Bulk modulus, formation energy, Young's modulus and mean nearest-neighbour distance for a set of crystals of 5 elements

The following values of bulk modulus, formation energy, Young's modulus and mean nearest-neighbour distance were calculated for 8 crystals of 5 elements with PET-OMAD-S, using UPET 0.3.1.

| crystal | structure | bulk modulus (GPa) | formation energy (eV/atom) | Young's modulus (GPa) | mean nearest-neighbour distance (Å) |
|---|---|---|---|---|---|
| Sc2V2AlGaAs2 | P2_1 | 113.3 | −0.501 | 134.3 | 2.5537 |
| Al4GaInAs4P2 | Pmm2 | 68.6 | −0.396 | 90.5 | 2.4118 |
| Al3Ga2InAs4P2 | P1 | 68.1 | −0.366 | 90.6 | 2.4179 |
| Mg2Zn3CdSe3S3 | P31m | 58.3 | −0.858 | 57.4 | 2.4242 |
| Cd3Pb9Te6SeS5 | Cm | 48.8 | −0.424 | 53.7 | 2.9686 |
| AlGaIn6Sb4As4 | Pm | 47.9 | −0.140 | 58.5 | 2.6315 |
| Mg2Hg2Te2SeS | Pmm2 | 43.0 | −0.585 | 31.7 | 2.6091 |
| AgAuHg2Te2I2 | Pmc2_1 | 23.9 | −0.171 | 22.8 | 2.7146 |

At 2.9686 Å, the mean nearest-neighbour distance of Cd3Pb9Te6SeS5 is the largest in the set. That of Al4GaInAs4P2, 2.4118 Å, is the smallest. The mean nearest-neighbour distance is mostly smaller where the bulk modulus is higher, though not in every case. The tendency does not hold for Sc2V2AlGaAs2 and Al3Ga2InAs4P2. The bulk modulus of Sc2V2AlGaAs2 is higher, 113.3 GPa against 68.1 GPa, but its mean nearest-neighbour distance, 2.5537 Å, is larger than that of Al3Ga2InAs4P2, 2.4179 Å.